Crystals of space group P3m1 that contain selenium, calculated longitudinal speed of sound, elastic constant C13 and lattice parameter a

The table below lists the longitudinal speed of sound, elastic constant C13 and lattice parameter a of 11 crystals of space group P3m1 that contain selenium, calculated with PBEsol in VASP.

| crystal | longitudinal speed of sound (km/s) | C13 (GPa) | a (Å) |
|---|---|---|---|
| MgZn2SeS2 | 5.1 | 42 | 3.920 |
| Zn4TeSeS2 | 4.6 | 38 | 3.960 |
| Zn2HgSeS2 | 4.0 | 46 | 3.969 |
| Zn3Cd3Se5S | 4.0 | 40 | 4.092 |
| MgSnPbSe3 | 3.9 | 44 | 4.133 |
| Mg2Hg2SeS3 | 3.8 | 41 | 4.145 |
| Sn3TeSeS | 4.0 | 41 | 4.241 |
| MgCdHgSe3 | 3.5 | 35 | 4.295 |
| ZnCd3Te2Se2 | 3.5 | 33 | 4.367 |
| Cd3HgTe2Se2 | 3.2 | 32 | 4.454 |
| Mg2CdTe2Se | 3.7 | 28 | 4.456 |

The highest longitudinal speed of sound in the table was found for MgZn2SeS2, at 5.1 km/s. The lowest longitudinal speed of sound was that of Cd3HgTe2Se2, at 3.2 km/s. On the whole, the lattice parameter a tended to be smaller where the longitudinal speed of sound was higher.

Sn3TeSeS and MgSnPbSe3 went against the tendency. The longitudinal speed of sound was higher for Sn3TeSeS (4.0 km/s) than for MgSnPbSe3 (3.9 km/s), while the lattice parameter a of Sn3TeSeS (4.241 Å) was larger than that of MgSnPbSe3 (4.133 Å). Averaged over the 6 crystals that contain sulfur, the longitudinal speed of sound was 4.2 km/s. For the remaining crystals the mean was 3.6 km/s.